How point defects in crystals that contain lithium compare: maximum atomic spin moment and maximum gap near the Fermi level

Below are calculated maximum atomic spin moment and maximum gap near the Fermi level for 10 point defects in crystals that contain lithium. The calculations used PBEsol and ran in Quantum ESPRESSO.

```
crystal	crystal structure	defect	max. spin moment of an atom (μB)	max. gap near the Fermi level (eV)
LiCl	Immm	Cl vacancy, +1.5% biaxial strain in the (110) plane, cell of 53 atoms	0.0	3.910
Li4NCl	C2/m	Co-doped, −1.5% biaxial strain in the (10-10) plane, cell of 24 atoms	1.6	0.652
LiC	Immm	far pair of B dopants, cell of 32 atoms	0.1	1.536
RbLiSe	P4/nmm	Pt-doped, cell of 24 atoms	0.4	0.731
LiGaO2	R-3m	N-doped, cell of 28 atoms	0.5	2.874
Li2NbSbO6	R3	Nb vacancy, cell of 39 atoms	0.6	2.056
Li2SiO3	Cmc2_1	Li-on-Si antisite, cell of 36 atoms	0.8	4.791
Li2BiAsO6	R3	Sn-doped, cell of 40 atoms	0.1	1.613
LiTaO3	R3c	Ba-doped, cell of 40 atoms	0.5	2.542
Li2CrO4	Cmcm	Li interstitial, cell of 29 atoms	0.3	2.340
```

In this set, the maximum gap near the Fermi level does not track the maximum atomic spin moment. The two seem unrelated. At the top for maximum gap near the Fermi level stands the Li-on-Si antisite in Li2SiO3, with 4.791 eV. At the bottom stands Co-doped Li4NCl, with 0.652 eV.